# Volume per atom and density in crystals that contain antimony, computed values

Here you find calculated volume per atom and density for 10 crystals that contain antimony. The method is PET-MAD-S 1.6+D3(BJ), and the program is UPET 0.3.1. Note the difference: the mean atomic mass is not computed. It is fixed by the formula.

\begin{tabular}{lrrr}
\hline
crystal & volume per atom (Å³) & mean atomic mass (u) & density (g/cm³) \\
\hline
Mg2AgSb (Heusler) & 20.41 & 70 & 5.659 \\
Al4SbAs2P (Cm) & 23.47 & 51 & 3.630 \\
Bi2Sb2Se3S3 (Cm) & 26.36 & 99 & 6.266 \\
AlSbAsP (P3m1) & 27.46 & 64 & 3.849 \\
Sb4Te2SeS3 (Pm) & 27.89 & 92 & 5.462 \\
Bi2Sb2Te2SeS3 (Pm) & 28.30 & 109 & 6.407 \\
AlGa2Sb3 (P3m1) & 28.63 & 89 & 5.140 \\
Al5GaSb6 (Pm) & 28.98 & 78 & 4.465 \\
Sb6Te4Se4S (Cm) & 29.43 & 106 & 5.978 \\
BiSbTe2S (R3m) & 30.53 & 124 & 6.723 \\
\hline
\end{tabular}

BiSbTe2S has the highest density in the table, with 6.723 g/cm³. Al4SbAs2P has the lowest density, with 3.630 g/cm³. Crystals with a higher density tend to have a higher mean atomic mass as well.

Take Mg2AgSb and AlGa2Sb3. The density of Mg2AgSb is higher (5.659 g/cm³ vs. 5.140 g/cm³), but its mean atomic mass is lower (70 u vs. 89 u). This goes against the trend. AlGa2Sb3 is less dense than Mg2AgSb because its atoms take up more room (28.63 Å³ against 20.41 Å³). This outweighs their higher mass. Density is mean atomic mass divided by volume per atom.